Computed formation energies for crystals of space group P-3m1

We calculated the formation energies of 8 crystals of space group P-3m1 with PBE as implemented in Quantum ESPRESSO, and the table that follows reports the values obtained. The column giving the mean atomic mass is determined by the formula of each crystal rather than by the calculations.

| crystal | formation energy (eV/atom) | mean atomic mass (u) |
|---|---|---|
| YScAl2O6 | -3.2138 | 28.4 |
| Cs3Ta2NbO9 | -2.3375 | 66.5 |
| Ca9GeSn2O3 | -1.6002 | 47.9 |
| K2CoNiO4 | -1.0535 | 32.5 |
| ZnPb2S3 | -0.4702 | 96.0 |
| CoNi3Si2 | -0.4531 | 48.5 |
| GePb2Se3 | -0.4301 | 120.7 |
| Rb4AuIrC4 | 0.0880 | 77.9 |

Within the table, Rb4AuIrC4 has the highest formation energy, at 0.0880 eV/atom, while YScAl2O6 has the lowest, at -3.2138 eV/atom. The formation energy and the mean atomic mass broadly rise together: crystals whose formation energy is higher usually also have a higher mean atomic mass. Not all crystals follow the trend, as K2CoNiO4 and Cs3Ta2NbO9 show. The formation energy is higher for K2CoNiO4 (-1.0535 eV/atom versus -2.3375 eV/atom), but the mean atomic mass of K2CoNiO4, 32.5 u, is lower than that of Cs3Ta2NbO9, 66.5 u. The calculations leave open whether each crystal can be made in practice, and some of them exist only on paper.